In the table, calculated values of the density of states near the Fermi level and work function are given for 8 sheets that contain tellurium. The calculations were performed with CP2K at the rev-vdW-DF2 level. The crystal structures had been relaxed beforehand with PBE+D3(BJ).

| crystal | form | DOS within 0.2 eV of the Fermi level (states/eV per atom) | work function (eV) |
|---|---|---|---|
| NbTeSe | 2 layers | 0.976 | 4.44 |
| NbWTe4 | single layer | 0.652 | 5.04 |
| MoTe2 | 2 layers | 0.305 | 4.48 |
| WMo3Te7Se | single layer | 0.283 | 4.42 |
| WMoTe4 | 2 layers | 0.210 | 3.74 |
| WTe2 | 3 layers | 0.201 | 4.43 |
| ZrHfTe2Se2 | 4 layers | 0.190 | 4.89 |
| HfTeSe | 2 layers | 0.185 | 5.01 |

The extremes of the work function are given by NbWTe4 with 5.04 eV at the upper end and by WMoTe4 with 3.74 eV at the lower end. For the crystals listed, the work function does not follow the density of states near the Fermi level in any evident way. The 3 crystals that contain molybdenum have a mean work function of 4.21 eV, while the mean for the others is 4.76 eV.